Results for crystals of four elements: minimum direct gap, density and mean nearest-neighbour distance

Using VASP at the PBEsol level, I obtained the minimum direct gap, density and mean nearest-neighbour distance of 14 crystals of four elements, as listed below.

| crystal | minimum direct gap (eV) | density (g/cm³) | mean nearest-neighbour distance (Å) |
|---|---|---|---|
| CuBC4N4 (P-43m) | 3.43 | 1.909 | 1.28 |
| MgZn3Te2Se2 (Pm) | 1.00 | 5.030 | 2.51 |
| LaMgInO4 (I4mm) | 1.59 | 6.477 | 2.01 |
| AuBiP2O7 (C2) | 3.22 | 6.225 | 1.66 |
| RbKNb2O6 (Amm2) | 1.83 | 5.155 | 2.10 |
| Al3GaSbAs3 (Ima2) | 0.46 | 4.231 | 2.48 |
| SiGeSn2O8 (C2/m) | 1.41 | 6.226 | 1.86 |
| KTiCuN2 (P-4m2) | 1.29 | 3.807 | 2.16 |
| Li8TiSnO8 (Amm2) | 3.40 | 3.167 | 1.91 |
| Na2TaNO6 (R32) | 1.59 | 3.880 | 1.68 |
| SrSc2TiO6 (R32) | 2.34 | 4.283 | 1.96 |
| Cd3Pb3SeS5 (P3m1) | 0.94 | 5.649 | 2.64 |
| SrCaPt2O6 (P-6m2) | 1.87 | 7.567 | 2.15 |
| Li3AgH8N4 (I-4) | 2.10 | 2.427 | 1.31 |

In this table CuBC4N4 has the largest minimum direct gap, 3.43 eV, and Al3GaSbAs3 the smallest, 0.46 eV. Crystals with a larger minimum direct gap mostly have a smaller mean nearest-neighbour distance. One counterexample is SrCaPt2O6 compared with SiGeSn2O8. Its minimum direct gap is larger (1.87 eV versus 1.41 eV), while its mean nearest-neighbour distance is larger (2.15 Å versus 1.86 Å). Comparing Li8TiSnO8 with Li3AgH8N4 gives another exception: although Li8TiSnO8 has the larger minimum direct gap, 3.40 eV against 2.10 eV, its mean nearest-neighbour distance (1.91 Å) is larger than that of Li3AgH8N4 (1.31 Å). Although CuBC4N4 and Li8TiSnO8 have nearly equal minimum direct gaps, 3.43 eV and 3.40 eV, their mean nearest-neighbour distances of 1.28 Å and 1.91 Å are clearly different.